The table covers 11 crystals of four elements. Their effective hole mass and minimum direct gap were not measured but calculated, using mBJ as implemented in VASP. All crystal structures came from an earlier relaxation with PBEsol. No calculation was needed for the mean atomic mass, which followed from the formula.

| crystal | structure | hole mass (mₑ) | mean atomic mass (u) | minimum direct gap (eV) |
|---|---|---|---|---|
| AlFe2SbO6 | R3 | 1.3 | 35.64 | 0.61 |
| Sc4Al3GaN8 | Pm | 0.4 | 27.66 | 1.65 |
| Mg2CdHgTe4 | Cm | 0.4 | 109.00 | 1.78 |
| Zn2CdTeSe2 | P3m1 | 0.4 | 88.12 | 1.89 |
| Zn2Cd3Se2S3 | R3m | 0.5 | 72.21 | 2.63 |
| YScGaN3 | P3m1 | 0.9 | 40.93 | 2.66 |
| ZrTiGe2O6 | I4mm | 0.8 | 38.03 | 3.27 |
| NaTi2BiO6 | P4mm | 0.6 | 42.37 | 3.54 |
| Y2Al3GaN6 | Cm | 1.6 | 34.38 | 3.79 |
| Zr4Zn3SnO12 | Im-3 | 3.5 | 43.59 | 3.87 |
| ZnSi2SnO7 | C2 | 2.0 | 32.02 | 4.94 |

At the two ends of the range of minimum direct gap stood ZnSi2SnO7 with 4.94 eV and AlFe2SbO6 with 0.61 eV. Where the minimum direct gap was larger, the effective hole mass was mostly larger too. Not every pair followed it. Zn2Cd3Se2S3 had a larger minimum direct gap than AlFe2SbO6 (2.63 eV against 0.61 eV), but an effective hole mass of 0.5 mₑ, which was smaller than the 1.3 mₑ of AlFe2SbO6. Likewise, NaTi2BiO6 had a larger minimum direct gap than YScGaN3, 3.54 eV compared with 2.66 eV. Its effective hole mass, at 0.6 mₑ, was nevertheless smaller than the 0.9 mₑ recorded for YScGaN3.